Calculated values (HSE03, VASP) of the electron affinity, ionisation energy and band gap are tabulated for 14 films with (001) faces. The calculations used structures previously relaxed with PBEsol.

```json
[
  {"crystal": "HfO2(001)", "crystal structure": "rutile", "film": "6.4 Å", "electron affinity (eV)": 2.04, "ionisation energy (eV)": 7.4, "band gap (eV)": 5.393},
  {"crystal": "CsI(001)", "crystal structure": "–", "film": "8 Å, Cs at the surface", "electron affinity (eV)": 1.31, "ionisation energy (eV)": 6.0, "band gap (eV)": 4.703},
  {"crystal": "MgO(001)", "crystal structure": "rock salt", "film": "8.4 Å", "electron affinity (eV)": 1.50, "ionisation energy (eV)": 6.2, "band gap (eV)": 4.688},
  {"crystal": "ZrHfO4(001)", "crystal structure": "P2_1/c", "film": "8.0 Å", "electron affinity (eV)": 2.64, "ionisation energy (eV)": 7.2, "band gap (eV)": 4.597},
  {"crystal": "RbI(001)", "crystal structure": "–", "film": "8 Å, Rb at the surface", "electron affinity (eV)": 1.61, "ionisation energy (eV)": 6.2, "band gap (eV)": 4.565},
  {"crystal": "TlI(001)", "crystal structure": "–", "film": "8 Å, Tl at the surface", "electron affinity (eV)": 2.57, "ionisation energy (eV)": 6.2, "band gap (eV)": 3.679},
  {"crystal": "MnF2(001)", "crystal structure": "rutile", "film": "9.9 Å", "electron affinity (eV)": 2.44, "ionisation energy (eV)": 5.8, "band gap (eV)": 3.347},
  {"crystal": "CaS(001)", "crystal structure": "rock salt", "film": "8.5 Å", "electron affinity (eV)": 1.97, "ionisation energy (eV)": 5.3, "band gap (eV)": 3.333},
  {"crystal": "AgCl(001)", "crystal structure": "rock salt", "film": "8.2 Å", "electron affinity (eV)": 3.82, "ionisation energy (eV)": 6.1, "band gap (eV)": 2.304},
  {"crystal": "ThS2(001)", "crystal structure": "Pnma", "film": "17.1 Å", "electron affinity (eV)": 3.46, "ionisation energy (eV)": 5.4, "band gap (eV)": 1.940},
  {"crystal": "SnSiO4(001)", "crystal structure": "P-42_1m", "film": "11.9 Å", "electron affinity (eV)": 4.83, "ionisation energy (eV)": 6.2, "band gap (eV)": 1.409},
  {"crystal": "YN(001)", "crystal structure": "–", "film": "7 Å, Y at the surface", "electron affinity (eV)": 2.56, "ionisation energy (eV)": 3.6, "band gap (eV)": 1.067},
  {"crystal": "PbSe(001)", "crystal structure": "rock salt", "film": "15.3 Å", "electron affinity (eV)": 3.62, "ionisation energy (eV)": 4.6, "band gap (eV)": 0.971},
  {"crystal": "YSc2N3(001)", "crystal structure": "–", "film": "7 Å, Sc at the surface", "electron affinity (eV)": 3.58, "ionisation energy (eV)": 4.3, "band gap (eV)": 0.674}
]
```

As a rule, the ionisation energy rises with the band gap in this table. Against the tendency, the ionisation energy of MnF2(001) is lower than that of SnSiO4(001) (5.8 eV against 6.2 eV), although MnF2(001) has the larger band gap (3.347 eV against 1.409 eV). The largest band gap in the table is found for HfO2(001) (5.393 eV), the smallest for YSc2N3(001) (0.674 eV).